Below are the calculated mean nearest-neighbour distance, surface energy and band gap of 6 films with (11-20) faces. All values come from PBEsol calculations in the unnamed code.

| crystal | crystal structure | film | mean nearest-neighbour distance (Å) | surface energy (J/m²) | band gap (eV) |
|---|---|---|---|---|---|
| Zr2CN(11-20) | R-3m | 9.8 Å | 2.22 | 3.3 | 0.00 |
| Ti3NbCN3(11-20) | R3m | 6.0 Å | 2.01 | 3.1 | 0.00 |
| GaAlN2(11-20) | R3m | 4.7 Å | 1.84 | 2.3 | 1.39 |
| AlGa3InP5(11-20) | R3m | 7.8 Å | 2.35 | 0.8 | 1.22 |
| Li4InAg2Bi(11-20) | R3m | 4.6 Å | 2.72 | 0.7 | 0.00 |
| AlGa2InSb4(11-20) | R3m | 8.8 Å | 2.67 | 0.5 | 0.65 |

The surface energy and the mean nearest-neighbour distance tend to run in opposite directions: a higher surface energy usually comes with a smaller mean nearest-neighbour distance. Zr2CN(11-20) and GaAlN2(11-20) run against this tendency. The surface energy is 3.3 J/m² for Zr2CN(11-20) and 2.3 J/m² for GaAlN2(11-20), but the mean nearest-neighbour distance of Zr2CN(11-20), 2.22 Å, is larger than that of GaAlN2(11-20), 1.84 Å.